Entries: 7 point defects in crystals that contain hafnium. For each, maximum shift of a host atom, outward shift of the neighbours and defect formation energy as calculated with PET-OMAD-S (UPET).

```
crystal    crystal structure                                                      defect  max. shift of a host atom (Å)  mean outward shift of neighbours (Å)  defect formation energy (eV)
SrHfB2C2               P-3m1                                Sr vacancy, cell of 23 atoms                           0.02                                  0.00                        -0.846
ZrHfTi4N6               C2/m           Hf-on-Ti antisite (site 1 of 2), cell of 24 atoms                           0.05                                  0.04                         0.098
Hf8C5                   R-3m                   C vacancy (site 3 of 3), cell of 25 atoms                           0.06                                  0.06                         2.075
HfPtSi2               Pmc2_1  Si vacancy (next to 4 Hf, 2 Pt and 4 Si), cell of 31 atoms                           0.07                                 -0.03                         2.388
HfNbC2                  Pmmn                                Hf vacancy, cell of 31 atoms                           0.08                                  0.04                         7.166
HfTiSi2               Pmn2_1                                Hf vacancy, cell of 31 atoms                           0.13                                 -0.09                         3.498
HfTi3CN                 Amm2          Ti vacancy (next to 1 C and 2 N), cell of 23 atoms                           0.15                                  0.11                         3.889
```

The largest outward shift of the neighbours belongs to the Ti vacancy in HfTi3CN (0.11 Å) and the smallest to the Hf vacancy in HfTiSi2 (-0.09 Å). No clear relation between defect formation energy and outward shift of the neighbours in this table. Mean outward shift of the neighbours: 0.05 Å for the 4 crystals that contain carbon, -0.03 Å for the others.

Reference for the defect energies is the pure elements, with which atoms are exchanged. All defects are neutral.